# Crystals of space group P1 with their computed mean nearest-neighbour distance and band gap

Listed are 10 crystals of space group P1 together with their mean nearest-neighbour distance and band gap. The numbers come from calculations with LDA, run in SIESTA 5.4.2.

| crystal | mean nearest-neighbour distance (Å) | band gap (eV) |
|---|---|---|
| Si3Ge5 | 2.392 | 0.000 |
| Nb4AsP3 | 2.513 | 0.000 |
| SbAsP2 | 2.437 | 0.000 |
| YSc2AlN4 | 2.098 | 0.366 |
| YSc2GaN4 | 2.135 | 0.528 |
| YSc2InN4 | 2.235 | 0.628 |
| Zn2Cd4Te5S | 2.575 | 0.767 |
| YScAl2N4 | 2.070 | 0.810 |
| Ta2SbAsO8 | 1.923 | 2.288 |
| ScAl6GaN8 | 1.890 | 3.953 |

Crystals with a larger band gap tend to have a smaller mean nearest-neighbour distance, though the trend has exceptions. There are exceptions, Zn2Cd4Te5S among them. Its band gap (0.767 eV) is larger than that of Si3Ge5 (0.000 eV), while its mean nearest-neighbour distance (2.575 Å) is larger than that of Si3Ge5 (2.392 Å).

The same kind of exception appears for YSc2InN4 and YSc2AlN4. The band gap of YSc2InN4 is larger (0.628 eV against 0.366 eV for YSc2AlN4), and still its mean nearest-neighbour distance is larger, with 2.235 Å compared with 2.098 Å. At 2.575 Å, Zn2Cd4Te5S tops the table in mean nearest-neighbour distance, while ScAl6GaN8 sits at the bottom with 1.890 Å.

Expect measured band gaps to be somewhat larger, since LDA usually gives smaller ones. Whether a crystal in this list can be made is a separate question that such calculations do not answer, and some exist only on paper.